# Results for crystals that contain oxygen: minimum direct gaps

Below are the minimum direct gaps of 12 crystals that contain oxygen. They were calculated, not measured. The method was PBE+D3, and the program was Quantum ESPRESSO. The crystal structures had been relaxed with PBEsol before these calculations. The mean atomic mass was taken from the formula. The calculations do not affect it.

```
crystal  structure  mean atomic mass (u)  minimum direct gap (eV)
Al2O3          R-3                 20.39                    5.827
BaCO3          R3m                 39.47                    4.777
Mg2SiO4      P-3m1                 20.10                    4.832
CsCuO2        Cmcm                 57.11                    1.344
BiAsO4         I-4                 57.98                    3.417
SiGeO4        Cmmm                 27.45                    3.125
SiGe3O8        R-3                 31.16                    1.688
AlAgO2        R-3m                 41.71                    2.938
SnO2        P3_221                 50.24                    1.917
CO2             C2                 14.67                    7.621
SiGeO4     P-42_1m                 27.45                    3.047
Ge2SnO6       C222                 40.00                    2.628
```

No crystal in the table exceeds the minimum direct gap of CO2, which is 7.621 eV. None falls below that of CsCuO2, which is 1.344 eV. The table shows a tendency. A higher mean atomic mass usually comes with a smaller minimum direct gap. Compare BiAsO4 with SiGe3O8. BiAsO4 has the higher mean atomic mass of the two, 57.98 u against 31.16 u. Its minimum direct gap is still larger, 3.417 eV against 1.688 eV. This pair is an exception.